The 10 crystals that contain copper in the table below were calculated with MACE-MPA-0 in MACE 0.3.16, and for each we give the Debye temperature, longitudinal speed of sound and Young's modulus.

```
crystal     structure  elastic Debye temperature (K)  longitudinal speed of sound (km/s)  Young's modulus (GPa)
Al2Co2Cu         P3m1                         404.53                                5.69                 128.57
Al3CuP2Te2      P-4m2                         306.23                                5.12                  73.65
NiCu3Ru2        P-3m1                         381.58                                5.33                 186.90
NiCu4Sn            C2                         297.55                                4.47                 107.86
Fe3Co2Cu7       P-4m2                         389.68                                5.18                 159.31
ZnCu2SnO4       P-3m1                         325.26                                5.21                  83.99
Al2CoCuRu2       Cmmm                         475.99                                6.12                 235.85
LaCu3S3           R-3                         303.93                                4.52                  81.74
NiCu2Sn          Cmcm                         304.41                                4.46                 117.08
Cu3AgO2          R-3m                         125.57                                3.53                  14.99
```

The Young's modulus and the Debye temperature largely go together in this set: a higher Young's modulus usually comes with a higher Debye temperature. NiCu4Sn and Al3CuP2Te2 run against this pattern. NiCu4Sn has the higher Young's modulus (107.86 GPa vs. 73.65 GPa), and still its Debye temperature, 297.55 K, is lower than the 306.23 K found for Al3CuP2Te2. Of the crystals listed, 3 contain cobalt. Their Young's modulus averages 174.58 GPa, against 95.17 GPa for the remaining ones. The calculations do not establish that every crystal in this set can be made. Some exist only on paper.